For 15 crystals that contain oxygen, we calculated band gaps with SCAN as implemented in VASP, and the results are collected below. Before these calculations, the crystal structures were relaxed with a different method, PBEsol. The mean atomic mass column is not a result of the calculations but follows from the formula.

```json
[
  {"crystal": "SnTeO5", "structure": "Amm2", "band gap (eV)": 0.000, "mean atomic mass (u)": 46.6},
  {"crystal": "NbV3O8", "structure": "C2/m", "band gap (eV)": 0.000, "mean atomic mass (u)": 31.1},
  {"crystal": "NbWO4", "structure": "Cmmm", "band gap (eV)": 0.000, "mean atomic mass (u)": 56.8},
  {"crystal": "TiO", "structure": "P-62m", "band gap (eV)": 0.000, "mean atomic mass (u)": 31.9},
  {"crystal": "La2PtO4", "structure": "I4/mmm", "band gap (eV)": 0.000, "mean atomic mass (u)": 76.7},
  {"crystal": "SrRu2PbO6", "structure": "Amm2", "band gap (eV)": 0.000, "mean atomic mass (u)": 59.3},
  {"crystal": "W3MoO12", "structure": "P4/mmm", "band gap (eV)": 0.454, "mean atomic mass (u)": 52.5},
  {"crystal": "TaVO4", "structure": "I4_1md", "band gap (eV)": 0.488, "mean atomic mass (u)": 49.3},
  {"crystal": "Bi2SO2", "structure": "I4/mmm", "band gap (eV)": 1.048, "mean atomic mass (u)": 96.4},
  {"crystal": "Zr2SiGeO8", "structure": "Pmm2", "band gap (eV)": 2.203, "mean atomic mass (u)": 34.3},
  {"crystal": "HfSiO4", "structure": "Cmmm", "band gap (eV)": 2.319, "mean atomic mass (u)": 45.1},
  {"crystal": "Sr2CaMoO6", "structure": "Fm-3m", "band gap (eV)": 2.470, "mean atomic mass (u)": 40.7},
  {"crystal": "NaNbO3", "structure": "R3m", "band gap (eV)": 2.715, "mean atomic mass (u)": 32.8},
  {"crystal": "LaSb5O12", "structure": "R-3m", "band gap (eV)": 3.646, "mean atomic mass (u)": 52.2},
  {"crystal": "SrHf2PbO6", "structure": "I-42m", "band gap (eV)": 3.838, "mean atomic mass (u)": 74.8}
]
```

Although W3MoO12 and LaSb5O12 share nearly the same mean atomic mass, 52.5 u and 52.2 u, their band gaps of 0.454 eV and 3.646 eV are clearly different. There is no obvious pattern linking the mean atomic mass to the band gap in these results.